Crystals of space group P3m1 that contain sulfur: minimum optical phonon frequency, effective electron mass and maximum zone-centre phonon frequency without LO shift

The table we put together listed the minimum optical phonon frequency, effective electron mass and maximum zone-centre phonon frequency without LO shift of 10 crystals of space group P3m1 that contain sulfur, all calculated with PBE in VASP.

| crystal | min. optical phonon at Γ (cm⁻¹) | electron mass (mₑ) | max. phonon at Γ, no LO shift (cm⁻¹) |
|---|---|---|---|
| LiAlS2 | 88 | 0.27 | 553.8 |
| LaYS3 | 78 | 0.67 | 279.0 |
| LiInS2 | 59 | 0.19 | 391.8 |
| Zn3SeS2 | 54 | 0.14 | 317.5 |
| MgHgS2 | 48 | 0.12 | 311.5 |
| Zn4SeS3 | 46 | 0.15 | 321.4 |
| MgZn3Te2S2 | 33 | 0.13 | 336.0 |
| Be2CdHgS4 | 33 | 0.19 | 622.0 |
| Cd2HgS3 | 27 | 0.05 | 276.0 |
| Mg2Hg2SeS3 | 24 | 0.09 | 345.2 |

The largest effective electron mass in the table belonged to LaYS3 (0.67 mₑ), and the smallest effective electron mass belonged to Cd2HgS3 (0.05 mₑ). Crystals whose minimum optical phonon frequency was higher usually had an effective electron mass that was larger as well, with some exceptions. Zn3SeS2 and Be2CdHgS4 were among the cases that broke the trend. With 54 cm⁻¹, Zn3SeS2 had a minimum optical phonon frequency that was higher than the 33 cm⁻¹ of Be2CdHgS4, and still its effective electron mass of 0.14 mₑ was smaller than the 0.19 mₑ of Be2CdHgS4.

These calculations could not show whether every one of these crystals can actually be made. Some exist only on paper.